**Crystals of four elements: maximum zone-centre phonon frequency without LO shift, band gap and mean nearest-neighbour distance**

For 8 crystals of four elements, the maximum zone-centre phonon frequency without LO shift, band gap and mean nearest-neighbour distance were calculated with PBE+D3(BJ) in the unnamed plane-wave code and are given in the table.

| crystal | structure | max. phonon at Γ, no LO shift (cm⁻¹) | band gap (eV) | mean nearest-neighbour distance (Å) |
|---|---|---|---|---|
| SbAs3Te3Se3 | Pm | 212.88 | 0.00 | 2.718 |
| HfSnSe2S2 | P2/m | 307.18 | 0.00 | 2.612 |
| GaInTeSe | Cm | 267.92 | 0.31 | 2.596 |
| Ti4Te3Se3S2 | P3m1 | 363.49 | 0.00 | 2.562 |
| GaInSeS | P-6m2 | 315.94 | 0.59 | 2.509 |
| Ga4TeSe2S | P3m1 | 309.89 | 0.59 | 2.467 |
| AlB5P3N3 | Amm2 | 1570.63 | 0.53 | 1.612 |
| KLiH2O2 | C2 | 3700.25 | 3.40 | 1.383 |

The mean nearest-neighbour distance mostly decreases as the maximum zone-centre phonon frequency without LO shift increases. This does not hold for Ti4Te3Se3S2 and Ga4TeSe2S. The maximum zone-centre phonon frequency without LO shift of Ti4Te3Se3S2 is higher, 363.49 cm⁻¹ against 309.89 cm⁻¹, while its mean nearest-neighbour distance is larger, 2.562 Å against 2.467 Å. For the 4 crystals that contain tellurium, the maximum zone-centre phonon frequency without LO shift averages 288.55 cm⁻¹. The remaining crystals average 1473.50 cm⁻¹. The highest maximum zone-centre phonon frequency without LO shift in the table is found for KLiH2O2 (3700.25 cm⁻¹), the lowest for SbAs3Te3Se3 (212.88 cm⁻¹).